Calculated outward shift of the neighbours and maximum shift of a host atom for point defects in crystals that contain arsenic

I calculated the outward shift of the neighbours and maximum shift of a host atom of 9 point defects in crystals that contain arsenic with GFN1-xTB, using tblite 0.8.0, and collected the results in the following table.

```
crystal	crystal structure	defect	mean outward shift of neighbours (Å)	max. shift of a host atom (Å)
AlGa4As5	Cm	As-on-Ga antisite (site 4 of 4), cell of 30 atoms	0.158	0.7
Al5AsP4	Imm2	P-on-Al antisite (next to 2 As and 2 P), cell of 30 atoms	0.088	0.4
Ga3AlAs4	R3m	Al vacancy, cell of 31 atoms	-0.077	0.1
Al6As5P	P3m1	P-on-As antisite (site 4 of 5), cell of 36 atoms	-0.054	0.1
AlGaAsP	R3m	As-on-Al antisite, cell of 28 atoms	0.207	0.6
GaAlAs2	Pmc2_1	Al-on-Ga antisite, cell of 32 atoms	-0.067	0.1
Al3Ga2As5	R3m	Ga vacancy (site 1 of 2), cell of 29 atoms	-0.215	0.2
Ga6SbAs5	Cm	Ga vacancy (site 6 of 6), cell of 23 atoms	-0.181	0.4
Al4GaAs5	Imm2	As vacancy (next to 2 Al and 2 Ga), cell of 29 atoms	-0.335	0.9
```

Within this set of crystals, outward shift of the neighbours and maximum shift of a host atom showed no clear connection. Averaged over the 3 crystals that contain phosphorus, the outward shift of the neighbours was 0.080 Å. For the other crystals it was -0.119 Å. The As-on-Al antisite in AlGaAsP came out with the largest outward shift of the neighbours, 0.207 Å, and the As vacancy in Al4GaAs5 with the smallest outward shift of the neighbours, -0.335 Å.